## Electron affinity and ionisation energy for films that contain tin

Below are electron affinity and ionisation energy of 6 films that contain tin. All values were calculated with rVV10 in VASP. Structures had been relaxed with PBEsol before these calculations.

| crystal | crystal structure | film | electron affinity (eV) | ionisation energy (eV) |
|---|---|---|---|---|
| GeSn(0001) | R-3m | 7.1 Å, H-capped | 4.7 | 4.72 |
| Ge4SnTe5(010) | Cm | 6.3 Å | 4.4 | 4.75 |
| SnS(010) | Pnma | 8.1 Å | 4.2 | 5.25 |
| Li2SnN2(11-20) | P-3m1 | 9.8 Å | 3.8 | 4.56 |
| Sn4PbSe5(110) | I4/mmm | 6.0 Å | 3.4 | 4.02 |
| SiGeSn(010) | Cm | 4.2 Å, H-capped | 3.2 | 5.04 |

Of all crystals here, SnS(010) has the highest ionisation energy and Sn4PbSe5(110) the lowest. Here the ionisation energy says little about the electron affinity.